The table lists the calculated volumes per atom of 11 crystals that contain silicon, obtained at the r2SCAN level with the unnamed code. The average atomic mass came from the formula alone, not from the calculations.

```
crystal	structure	mean atomic mass (u)	volume per atom (Å³)
CaLi2SiO4	I-42m	18	10.21
Ti2SiPbO8	P3m1	38	24.17
Ti6Si2B	P-62m	39	14.58
Si9Ge2Sn	Fmm2	43	22.77
Co2Ni2Si7Sn	Fmm2	46	13.54
Si9GeSn2	P31m	47	22.50
Ti2NiPdSi2	P2_1/m	53	13.82
NiPdSi2	Pmc2_1	55	13.32
Nb2SiO	Imm2	57	13.85
SiGe3	C2/m	61	22.06
PtSi	zinc blende	112	19.55
```

No crystal in the table exceeded the volume per atom of Ti2SiPbO8, which came to 24.17 Å³, and none fell below the 10.21 Å³ of CaLi2SiO4. The volumes per atom did not follow the mean atomic masses in any evident way.